# Results for crystals of space group Fm-3m (mean nearest-neighbour distance, maximum zone-centre phonon frequency without LO shift and minimum optical phonon frequency)

What follows are calculated mean nearest-neighbour distance, maximum zone-centre phonon frequency without LO shift and minimum optical phonon frequency for 15 crystals of space group Fm-3m. I did the calculations in VASP 6.6.1 at the PBEsol level.

<table>
<tr><th>crystal</th><th>mean nearest-neighbour distance (Å)</th><th>max. phonon at Γ, no LO shift (cm⁻¹)</th><th>min. optical phonon at Γ (cm⁻¹)</th></tr>
<tr><td>Hg3Bi</td><td>3.19</td><td>60.3</td><td>52.00</td></tr>
<tr><td>Rb3Sb</td><td>3.79</td><td>81.9</td><td>44.37</td></tr>
<tr><td>Na6CdBr8</td><td>2.87</td><td>200.1</td><td>50.39</td></tr>
<tr><td>ScTaPb2Se6</td><td>2.72</td><td>286.0</td><td>−124.94</td></tr>
<tr><td>Cs2ZrCl6</td><td>2.73</td><td>317.3</td><td>45.34</td></tr>
<tr><td>Li3Zn</td><td>2.74</td><td>376.9</td><td>179.20</td></tr>
<tr><td>Cs2NaFeF6</td><td>2.23</td><td>477.1</td><td>77.45</td></tr>
<tr><td>Rb2InAgF6</td><td>2.32</td><td>491.1</td><td>−71.47</td></tr>
<tr><td>Cs2ScAgF6</td><td>2.29</td><td>502.1</td><td>66.33</td></tr>
<tr><td>Sr2HfPbO6</td><td>2.22</td><td>812.2</td><td>−186.17</td></tr>
<tr><td>HfTiPb2O6</td><td>2.14</td><td>831.3</td><td>−131.85</td></tr>
<tr><td>K2TaAsO6</td><td>2.05</td><td>859.6</td><td>191.03</td></tr>
<tr><td>TaInSn2O6</td><td>2.17</td><td>864.4</td><td>−200.76</td></tr>
<tr><td>CsLiTa2O6</td><td>2.18</td><td>876.1</td><td>−210.20</td></tr>
<tr><td>KLaHf2O6</td><td>2.21</td><td>882.4</td><td>−238.85</td></tr>
</table>

I see a general trend: a larger mean nearest-neighbour distance usually comes with a lower maximum zone-centre phonon frequency without LO shift. Compare KLaHf2O6 with HfTiPb2O6. The mean nearest-neighbour distance of KLaHf2O6 is 2.21 Å, that of HfTiPb2O6 2.14 Å, but the maximum zone-centre phonon frequency without LO shift of KLaHf2O6, 882.4 cm⁻¹, is higher than that of HfTiPb2O6, 831.3 cm⁻¹. Rb3Sb comes out on top in mean nearest-neighbour distance at 3.79 Å, while K2TaAsO6 sits at the bottom with 2.05 Å. I should explain the minus signs in the phonon table. Each one marks an imaginary frequency, which means the structure would not stay in this form. Keep in mind that a calculation like this does not show whether each crystal can be made, and a few exist only on paper.